Calculated values of volume per atom and maximum zone-centre phonon frequency without LO shift for crystals of space group Fddd

Calculations with PBE in the unnamed plane-wave code supply the volume per atom and maximum zone-centre phonon frequency without LO shift of 12 crystals of space group Fddd, and the table collects the results.

| crystal | volume per atom (Å³) | max. phonon at Γ, no LO shift (cm⁻¹) |
|---|---|---|
| K2Au2GeSe4 | 29.769 | 268.66 |
| K2Na2GeSe4 | 31.665 | 273.45 |
| VSi2 | 12.785 | 465.13 |
| K2Ag2GeSe4 | 29.195 | 268.72 |
| LiAuS | 19.469 | 340.86 |
| HfSi2 | 16.199 | 369.10 |
| LiAuO | 13.307 | 495.08 |
| TaSi2 | 14.779 | 416.77 |
| K2Li2GeSe4 | 27.460 | 392.56 |
| NbSi2 | 14.818 | 402.83 |
| ZrSi2 | 16.653 | 365.68 |
| LiAuTe | 27.003 | 286.18 |

The two ends of the table in maximum zone-centre phonon frequency without LO shift are LiAuO, with 495.08 cm⁻¹, and K2Au2GeSe4, with 268.66 cm⁻¹, the former having the highest maximum zone-centre phonon frequency without LO shift and the latter the lowest maximum zone-centre phonon frequency without LO shift. As a tendency, the crystals whose volume per atom is larger show a lower maximum zone-centre phonon frequency without LO shift, even if a few do not fit. K2Li2GeSe4 and LiAuS run against this tendency. K2Li2GeSe4 has the larger volume per atom (27.460 Å³ against 19.469 Å³), while its maximum zone-centre phonon frequency without LO shift of 392.56 cm⁻¹ is higher than the 340.86 cm⁻¹ of LiAuS. The 4 crystals that contain potassium have a mean maximum zone-centre phonon frequency without LO shift of 300.85 cm⁻¹, compared with 392.70 cm⁻¹ for the remaining ones. A close similarity in volume per atom does not guarantee one in maximum zone-centre phonon frequency without LO shift. K2Li2GeSe4 (27.460 Å³) and LiAuTe (27.003 Å³) are a case in point, with a maximum zone-centre phonon frequency without LO shift of 392.56 cm⁻¹ and 286.18 cm⁻¹.